### Table of ionisation energy, electron affinity and minimum direct gap for films that contain silicon

The following ionisation energy, electron affinity and minimum direct gap of 13 films that contain silicon come from calculations I ran in VASP with HSEsol. I took the structures from an earlier relaxation at the PBE level.

| crystal | crystal structure | film | ionisation energy (eV) | electron affinity (eV) | minimum direct gap (eV) |
|---|---|---|---|---|---|
| SiC(10-10) | wurtzite | 10.7 Å, H-capped | 5.6 | 1.941 | 3.961 |
| SiGe(010) | Cm | 4.0 Å, H-capped | 5.5 | 2.769 | 2.767 |
| SiGeSn(010) | Cm | 6.3 Å, H-capped | 5.2 | 3.137 | 2.136 |
| Si5Ge(11-20) | P3m1 | 7.8 Å, H-capped | 5.1 | 3.342 | 1.795 |
| Si2Ge3Sn(100) | I-4m2 | 8.2 Å, H-capped | 4.8 | 3.353 | 1.478 |
| SiGeO4(001) | P2_1/c | 4.7 Å | 9.5 | 3.501 | 5.992 |
| TiSiO4(100) | Pmn2_1 | 8.5 Å | 7.4 | 3.705 | 3.743 |
| Si5Se2O8(001) | – | 9 Å, Se at the surface | 7.2 | 3.745 | 3.543 |
| Si5S2O8(001) | – | 9 Å, S at the surface | 7.9 | 3.860 | 4.101 |
| SiO2(001) | P4_12_12 | 10.7 Å | 9.4 | 4.040 | 5.375 |
| Cd2Si2BiAs3(11-20) | – | 8 Å, Bi at the surface | 4.8 | 4.128 | 0.912 |
| Si3N4(0001) | P6_3/m | 4.4 Å | 6.7 | 4.252 | 2.553 |
| Si3SnC4(11-20) | R3m | 6.4 Å | 5.8 | 4.533 | 1.439 |

SiGeO4(001) has the largest minimum direct gap in the table, at 5.992 eV, and Cd2Si2BiAs3(11-20) the smallest, at 0.912 eV. Crystals with a higher ionisation energy mostly have a larger minimum direct gap as well. Si3SnC4(11-20) and SiGeSn(010) go against this: Si3SnC4(11-20) has the higher ionisation energy of the two (5.8 eV against 5.2 eV), yet its minimum direct gap is smaller (1.439 eV against 2.136 eV). Taking only the 5 crystals that contain oxygen, the mean minimum direct gap is 4.551 eV, compared with 2.130 eV for all other entries.